**Crystals of three elements: band gaps**

Using HSE06 as implemented in VASP, the band gaps of 10 crystals of three elements were calculated. The results are shown below. Before these calculations, the structures were relaxed with r2SCAN+D3(BJ). The column for mean atomic mass needs no calculation, since it follows from the chemical formula.

```
crystal   structure  band gap (eV)  mean atomic mass (u)
W4Te3Se5       P3m1           0.35                 126.1
In2TeSe       P-6m2           0.70                 109.1
ZnHgSe2         R3m           0.77                 106.0
CrGeTe3         R-3           0.81                 101.5
TiPbBr6        P312           2.35                  91.8
W3MoS8         Imm2           1.47                  75.3
MoSeS            Pm           1.24                  69.0
ZrSeS         P-3m1           0.93                  67.4
ZrHfS4        P-3m1           1.68                  66.3
MgAl2H8       P-3m1           5.76                   7.8
```

The band gap is largest for MgAl2H8 and smallest for W4Te3Se5, with values of 5.76 eV and 0.35 eV. As a rule, though with some exceptions, the crystals with the higher mean atomic masses have the smaller band gaps. Not every pair follows the pattern. For TiPbBr6 and ZrSeS, the mean atomic masses are 91.8 u and 67.4 u, so TiPbBr6 has the higher mean atomic mass, yet the band gaps are 2.35 eV and 0.93 eV, and the band gap of TiPbBr6 is the larger one. For the 5 crystals in the table that contain selenium, the mean band gap comes to 0.80 eV. The remaining crystals have a mean of 2.41 eV.